We calculated the elastic constant C44 and Young's modulus of 10 crystals that contain cadmium with PET-OMat-S+D3(BJ) in UPET and list the results below.

| crystal | C44 (GPa) | Young's modulus (GPa) |
|---|---|---|
| V2Cd2O7 (Fd-3m) | 96 | 226.98 |
| CdMoSiO6 (P312) | 41 | 152.27 |
| Lu2CdS4 (spinel) | 34 | 64.47 |
| ZnCdSe2 (R3m) | 17 | 51.77 |
| ZnCdTe2 (P3m1) | 13 | 40.58 |
| ZnCd2Te3 (I-4m2) | 20 | 38.96 |
| Cd5TeSe2S2 (R3m) | 11 | 36.82 |
| Cd2HgTe3 (P3m1) | 9 | 29.22 |
| CdPbTe2 (R3m) | 5 | 20.23 |
| Cd2AsI (R3m) | 2 | 18.22 |

The elastic constant C44 ranges from 2 GPa for Cd2AsI to 96 GPa for V2Cd2O7. Crystals with a higher elastic constant C44 tend to have a higher Young's modulus as well. ZnCd2Te3 is an exception: its elastic constant C44 is higher than that of ZnCdSe2 (20 GPa against 17 GPa), yet its Young's modulus is lower (38.96 GPa against 51.77 GPa). The 5 crystals that contain tellurium have a mean elastic constant C44 of 12 GPa, the others one of 38 GPa.